For 11 point defects in crystals that contain hafnium, the table reports the defect formation energy and density of states near the Fermi level, computed at the PBEsol level in GPAW.

| crystal | crystal structure | defect | defect formation energy (eV) | DOS within 0.4 eV of the Fermi level (states/eV per atom) |
|---|---|---|---|---|
| HfH2 | I4/mmm | Hf vacancy, cell of 47 atoms | 0.306 | 0.20 |
| Hf2GaSb3 | P-4m2 | B interstitial, cell of 25 atoms | 1.312 | 0.36 |
| Hf3Ge2 | P4/mbm | Hf vacancy (4-fold site), cell of 29 atoms | 1.861 | 0.59 |
| Hf3MoC4 | R-3m | Mo-on-Hf antisite (site 1 of 2), cell of 32 atoms | 2.131 | 0.28 |
| Hf4TiN5 | C2/m | Hf vacancy (site 2 of 2), cell of 29 atoms | 2.385 | 0.26 |
| ZrHf3C2N2 | Pm | N vacancy (next to 4 Hf and 2 Zr), cell of 31 atoms | 3.322 | 0.23 |
| HfMoPb2S4 | P-6m2 | Hf vacancy, cell of 31 atoms | 4.504 | 0.40 |
| HfTa2NbC4 | P2/m | Ta vacancy (site 2 of 2), cell of 31 atoms | 5.863 | 0.27 |
| Hf3C2N | I4/mmm | Hf vacancy (next to 5 C and 1 N), cell of 29 atoms | 7.704 | 0.24 |
| HfC | I4/mmm | Hf vacancy, +1% biaxial strain in the (001) plane, cell of 31 atoms | 9.498 | 0.25 |
| Zr3HfC4 | P4/mmm | Zr vacancy (site 2 of 2), cell of 31 atoms | 9.515 | 0.25 |

No systematic connection between the defect formation energy and the density of states near the Fermi level is apparent in these data. Values of the density of states near the Fermi level lie between 0.20 states/eV per atom, for the Hf vacancy in HfH2, and 0.59 states/eV per atom, for the Hf vacancy in Hf3Ge2. All defects in this set are neutral. Their energies refer to exchange of atoms with the pure elements.